This table holds calculated values of the effective hole mass and minimum direct gap for 14 crystals that contain tellurium, obtained with LDA in GPAW with local orbitals. A relaxation with r2SCAN+D3(BJ) provides the crystal structures used here.

| crystal | hole mass (mₑ) | minimum direct gap (eV) |
|---|---|---|
| TeCl2 (rutile) | 1.146 | 0.603 |
| Bi6Te7Se2 (C2/m) | 0.173 | 0.423 |
| Sc4Bi2Te8Se (Cm) | 0.463 | 0.698 |
| Bi2As4Te8Se (Cm) | 0.182 | 0.353 |
| Ga4TeSe3 (P2/m) | 0.179 | 0.523 |
| TeI2 (rutile) | 0.582 | 0.586 |
| Ga4TeSe3 (P3m1) | 0.156 | 0.411 |
| TeH2O4 (P2_12_12_1) | 4.487 | 1.662 |
| Ga3SbTe4Se2 (Pm) | 0.403 | 0.583 |
| Sc6Te7Se2 (C2/m) | 0.246 | 1.130 |
| Ga2TeSe (P6_3mc) | 0.234 | 0.395 |
| TeBr2 (rutile) | 0.666 | 0.541 |
| WMoTe2S2 (Cm) | 1.377 | 1.107 |
| Sc3SbTe4Se2 (Pm) | 0.558 | 0.545 |

The effective hole mass is largest for TeH2O4, at 4.487 mₑ, and smallest for Ga4TeSe3 (P3m1), at 0.156 mₑ. Crystals with a larger minimum direct gap tend to have a larger effective hole mass as well, though the relation is not strict. Compared with TeBr2, Sc6Te7Se2 has a larger minimum direct gap, 1.130 eV against 0.541 eV, but an effective hole mass that is smaller, 0.246 mₑ against 0.666 mₑ. Averaged over the 9 crystals that contain selenium, the effective hole mass is 0.288 mₑ, compared with 1.652 mₑ for the rest.